## The defect formation energy, maximum shift of a host atom and outward shift of the neighbours of point defects in crystals that contain tellurium from calculation

Listed in the table are the defect formation energy, maximum shift of a host atom and outward shift of the neighbours of 18 point defects in crystals that contain tellurium, computed with PET-OMAD-S using the UPET code.

| crystal | crystal structure | defect | defect formation energy (eV) | max. shift of a host atom (Å) | mean outward shift of neighbours (Å) |
|---|---|---|---|---|---|
| GaInTeSe | – | In vacancy, sheet, cell of 35 atoms | 1.8 | 1.35 | −0.87 |
| Pb4Te3Se | R-3m | Se vacancy, cell of 31 atoms | 2.0 | 0.16 | −0.08 |
| La4InTe3 | I4/mmm | Te vacancy (site 1 of 2), cell of 31 atoms | 3.4 | 0.20 | −0.08 |
| GeSb2Te3Se | R3m | Te-on-Sb antisite (site 2 of 2), cell of 28 atoms | 0.0 | 0.11 | 0.03 |
| Bi4P2Te5Se | P3m1 | Te vacancy (site 2 of 5), cell of 35 atoms | 1.0 | 0.31 | −0.28 |
| SnPbTeS | R3m | S vacancy, cell of 27 atoms | 1.8 | 0.10 | −0.05 |
| Ge2TeS | R3m | S vacancy, cell of 27 atoms | 2.0 | 0.11 | 0.02 |
| AgInTe2 | R3m | Te vacancy (next to 3 Ag and 1 In), cell of 27 atoms | 1.1 | 1.14 | −0.07 |
| SnPbTeSe | R3m | Sn vacancy, cell of 27 atoms | 0.9 | 0.14 | 0.04 |
| Cd2TeSe | P-4m2 | Cd-on-Te antisite, cell of 32 atoms | 2.3 | 0.83 | −0.15 |
| ScInSb2Te6 | – | In-on-Sb antisite (site 1 of 2), sheet, cell of 20 atoms | −0.3 | 0.08 | −0.04 |
| PtTe2 | CdI2 type | Te-on-Pt antisite, cell of 27 atoms | 0.5 | 0.23 | 0.23 |
| ZnHg4Te5 | R3m | Hg vacancy (site 4 of 4), cell of 29 atoms | 1.4 | 0.38 | −0.33 |
| HfTe2 | – | Hf vacancy, sheet, cell of 35 atoms | 2.0 | 0.09 | −0.07 |
| In2GeTe4 | – | Ge vacancy, sheet, cell of 27 atoms | 1.0 | 0.39 | −0.10 |
| Cd4Te2SeS | R3m | S-on-Se antisite, cell of 32 atoms | 0.0 | 0.11 | −0.08 |
| Pb2TeO5 | C2/m | Te-on-Pb antisite (site 2 of 2), cell of 32 atoms | 0.0 | 1.27 | −0.19 |
| Cd2HgTe3 | I-4m2 | Hg vacancy, cell of 29 atoms | 1.6 | 0.34 | −0.33 |

A larger outward shift of the neighbours and a smaller maximum shift of a host atom tend to go together in these crystals, even if not every crystal fits the pattern. One exception is worth pointing out: the Te-on-Pt antisite in PtTe2 has a larger outward shift of the neighbours than the Hf vacancy in HfTe2 (0.23 Å against −0.07 Å), but its maximum shift of a host atom is larger, 0.23 Å compared with 0.09 Å. The maximum shift of a host atom ranges from 0.08 Å for the In-on-Sb antisite in ScInSb2Te6 up to 1.35 Å for the In vacancy in GaInTeSe. Two conventions apply to the defects: they are neutral, and their energies are for atoms exchanged with the pure elements.